### Crystals that contain lithium: volume per atom and density of states near the Fermi level

The table lists the volume per atom and density of states near the Fermi level of 6 crystals that contain lithium. All values were calculated with PBEsol in VASP 6.6.1.

```json
[
  {"crystal": "LiCu2H6", "structure": "P321", "volume per atom (Å³)": 6.92, "DOS within 0.2 eV of the Fermi level (states/eV per atom)": 0.12},
  {"crystal": "Li4CuF5", "structure": "I4/mmm", "volume per atom (Å³)": 9.14, "DOS within 0.2 eV of the Fermi level (states/eV per atom)": 0.07},
  {"crystal": "Li3MgAl4", "structure": "P-4m2", "volume per atom (Å³)": 16.79, "DOS within 0.2 eV of the Fermi level (states/eV per atom)": 0.38},
  {"crystal": "Li2Sn", "structure": "P6_3/mmc", "volume per atom (Å³)": 18.18, "DOS within 0.2 eV of the Fermi level (states/eV per atom)": 0.29},
  {"crystal": "LiCuBi2S6", "structure": "R3", "volume per atom (Å³)": 21.01, "DOS within 0.2 eV of the Fermi level (states/eV per atom)": 0.69},
  {"crystal": "Li3WBr6", "structure": "Fm-3m", "volume per atom (Å³)": 26.51, "DOS within 0.2 eV of the Fermi level (states/eV per atom)": 0.86}
]
```

The volume per atom is largest for Li3WBr6 (26.51 Å³) and smallest for LiCu2H6 (6.92 Å³). Crystals with a higher density of states near the Fermi level mostly have a larger volume per atom.

LiCu2H6 is an exception. Its density of states near the Fermi level is higher than that of Li4CuF5 (0.12 states/eV per atom against 0.07 states/eV per atom). But its volume per atom is smaller: 6.92 Å³ against 9.14 Å³. The 3 crystals that contain copper have a mean volume per atom of 12.36 Å³. The others have a mean of 20.49 Å³.